For 9 crystals of space group Pm, the table gives the effective hole mass, effective electron mass and band gap as calculated with r2SCAN in VASP. Relaxation of the structures was done earlier with rev-vdW-DF2, not with the method used here. The mean atomic mass column is derived from the formula, not computed.

```
crystal,hole mass (mₑ),electron mass (mₑ),band gap (eV),mean atomic mass (u)
Sn2Pb2Te3Se,0.223,0.19,0.6,139.20
Ge4TeSe2S,0.491,0.24,0.8,76.02
Sn4TeSeS2,0.247,0.26,0.7,93.19
Ge8Te3Se4S,0.261,0.27,0.5,81.99
Mg2CdSn5Se8,1.014,0.28,0.9,86.65
HfPtSe2S2,0.812,0.51,0.7,99.27
Mg2CdSn5O8,1.647,0.52,0.4,55.16
Mo4Te6SeS,1.788,0.57,0.7,105.04
W2Mo2Te7S,1.849,0.59,0.8,123.74
```

W2Mo2Te7S has the largest effective electron mass in the table, 0.59 mₑ, and Sn2Pb2Te3Se the smallest effective electron mass, 0.19 mₑ. Effective hole mass and effective electron mass mostly rise together: a larger effective hole mass usually means a larger effective electron mass. Ge4TeSe2S goes against this: its effective hole mass is larger than that of Sn4TeSeS2 (0.491 mₑ against 0.247 mₑ), yet its effective electron mass is smaller (0.24 mₑ against 0.26 mₑ).